Crystals of space group P-3m1, with calculated elastic constant C44, formation energy and elastic constant C11

Calculations with rev-vdW-DF2 in CP2K 2026.2 gave the elastic constant C44, formation energy and elastic constant C11 of 7 crystals of space group P-3m1, which are collected in the table.

| crystal | C44 (GPa) | formation energy (eV/atom) | C11 (GPa) |
|---|---|---|---|
| TiSeS | 5.8 | −1.21 | 133.98 |
| Cd2Bi2Se5 | 24.1 | −0.46 | 86.22 |
| Ba2Bi2Se5 | 29.4 | −1.11 | 71.69 |
| CdBi4Te7 | 20.4 | −0.28 | 65.87 |
| Sr2Bi2Se5 | 29.4 | −1.15 | 79.86 |
| HfSnS4 | 11.3 | −1.10 | 135.96 |
| PtSnS4 | 15.0 | −0.45 | 158.51 |

A plot of the formation energy against the elastic constant C11 for these crystals would show no clear trend. For the 4 entries that contain selenium, the mean formation energy comes to −0.98 eV/atom. The rest of the table averages −0.61 eV/atom. Among these crystals the formation energy is highest for CdBi4Te7 (−0.28 eV/atom) and lowest for TiSeS (−1.21 eV/atom).